## Crystals of three elements: minimum direct gap and refractive index

For 18 crystals of three elements, AK13 calculations in VASP 6.6.1 yield the minimum direct gap and refractive index shown in the table. These calculations use structures previously relaxed with r2SCAN.

\begin{tabular}{lrr}
\hline
crystal & minimum direct gap (eV) & long-wavelength refractive index \\
\hline
NbRuBi (half-Heusler) & 1.579 & 4.92 \\
NbRuP (half-Heusler) & 1.710 & 4.53 \\
TiIrSb (half-Heusler) & 1.863 & 4.10 \\
ZrIrSb (half-Heusler) & 2.022 & 3.91 \\
SrAl2C2 (P-3m1) & 2.085 & 2.82 \\
CaAl2C2 (P-3m1) & 2.486 & 2.77 \\
CsBe4P3 (P4/mmm) & 1.351 & 2.58 \\
Al2TeSe4 (I4/m) & 2.361 & 2.58 \\
ScAsO4 (Cmmm) & 1.865 & 2.07 \\
Mg3BN3 (P4/mmm) & 1.954 & 2.04 \\
ScPO4 (Cmmm) & 2.200 & 2.01 \\
ScSbO4 (Cmmm) & 2.591 & 2.01 \\
CdSnO3 (R-3) & 2.463 & 1.98 \\
CdCN2 (R-3m) & 4.106 & 1.97 \\
Ca2CdO3 (P-3m1) & 3.860 & 1.95 \\
Ca2ZnO3 (P-3m1) & 4.540 & 1.94 \\
CdSiO3 (R-3) & 3.669 & 1.89 \\
Ca2MgO3 (P-3m1) & 5.835 & 1.81 \\
\hline
\end{tabular}

In general, where the minimum direct gap is larger, the refractive index is lower. Compare CaAl2C2 and Mg3BN3. The minimum direct gap of CaAl2C2 is larger, 2.486 eV against 1.954 eV, yet its refractive index of 2.77 is higher than the 2.04 of Mg3BN3. The pair of ZrIrSb and CsBe4P3 likewise runs against the trend. Although ZrIrSb has a larger minimum direct gap (2.022 eV, against 1.351 eV), its refractive index is higher, at 3.91 compared with 2.58 for CsBe4P3.